**Calculated maximum shift of a host atom and outward shift of the neighbours of arsenic vacancies**

The values below are calculated, not measured. They give the maximum shift of a host atom and outward shift of the neighbours of 11 arsenic vacancies, from PBE runs in VASP 6.6.1.

| crystal | crystal structure | defect | max. shift of a host atom (Å) | mean outward shift of neighbours (Å) |
|---|---|---|---|---|
| Tl3AsSe3 | R3m | As vacancy, cell of 27 atoms | 2.2 | −0.758 |
| Ga5As4P | R3m | As vacancy (site 4 of 4), cell of 29 atoms | 0.4 | −0.261 |
| AlInAsP | R3m | As vacancy, cell of 27 atoms | 0.5 | −0.244 |
| K4BeAsP | R3m | As vacancy, cell of 27 atoms | 0.2 | −0.204 |
| Ga2InAs3 | P3m1 | As vacancy (next to 1 Ga and 3 In), cell of 23 atoms | 0.4 | −0.190 |
| In4As3P | P3m1 | As vacancy (site 2 of 3), cell of 31 atoms | 0.2 | −0.147 |
| Al4SbAs3 | Amm2 | As vacancy (site 1 of 2), cell of 31 atoms | 0.9 | −0.133 |
| Al3In3As5P | Pmm2 | As vacancy (site 5 of 5), cell of 23 atoms | 0.9 | −0.117 |
| Ti2GaAs3 | P-6m2 | As vacancy (6-fold site), cell of 23 atoms | 0.1 | 0.078 |
| CoAuAs2 | P-3m1 | As vacancy, cell of 35 atoms | 0.3 | 0.119 |
| Sr2TlAsI2 | P-6m2 | As vacancy, +0.75% biaxial strain in the (0001) plane, cell of 23 atoms | 0.6 | 0.252 |

Of all crystals here, the As vacancy in Tl3AsSe3 has the largest maximum shift of a host atom. Its value is 2.2 Å. The smallest maximum shift of a host atom belongs to the As vacancy in Ti2GaAs3, with 0.1 Å. Knowing the maximum shift of a host atom of a crystal here does not tell us much about its outward shift of the neighbours.